**Comparing formation energy, elastic constant C44, volume per atom and Young's modulus across crystals that contain yttrium**

The table below lists the formation energy, elastic constant C44, volume per atom and Young's modulus of 10 crystals that contain yttrium, and every value in it was calculated with PET-OMat-S in UPET 0.3.1.

```
crystal	structure	formation energy (eV/atom)	C44 (GPa)	volume per atom (Å³)	Young's modulus (GPa)
YSc2N3	P-3m1	-1.86	132	12.580	321
Y2CdSe4	spinel	-1.53	22	29.380	48
Y3Sc2Al2N7	R3m	-1.53	109	11.986	255
YSc2Al2N5	R-3m	-1.51	115	10.908	294
YAl2GaN4	P3m1	-1.09	9	12.688	101
YRhAs	I4_1md	-1.07	34	20.251	74
YCoS3	cubic perovskite	-0.75	6	17.919	26
YGa2	P6/mmm	-0.65	56	21.136	118
YPbBi2	P4/mmm	-0.34	18	30.357	36
YTl3	Cu3Au type	-0.27	19	27.313	44
```

As a rule of thumb for this table, a higher Young's modulus mostly comes with a higher elastic constant C44, even if not every pair of crystals follows it. An exception can be found in YAl2GaN4 and Y2CdSe4. With 101 GPa, YAl2GaN4 has a higher Young's modulus than Y2CdSe4 with 48 GPa, yet its elastic constant C44 (9 GPa) is lower than the elastic constant C44 of Y2CdSe4 (22 GPa).

It can also help to split the table into groups. The 3 crystals that contain scandium have a mean Young's modulus of 290 GPa, while the rest have a mean of 64 GPa. Of all the crystals listed, YSc2N3 has the highest Young's modulus (321 GPa) and YCoS3 the lowest (26 GPa).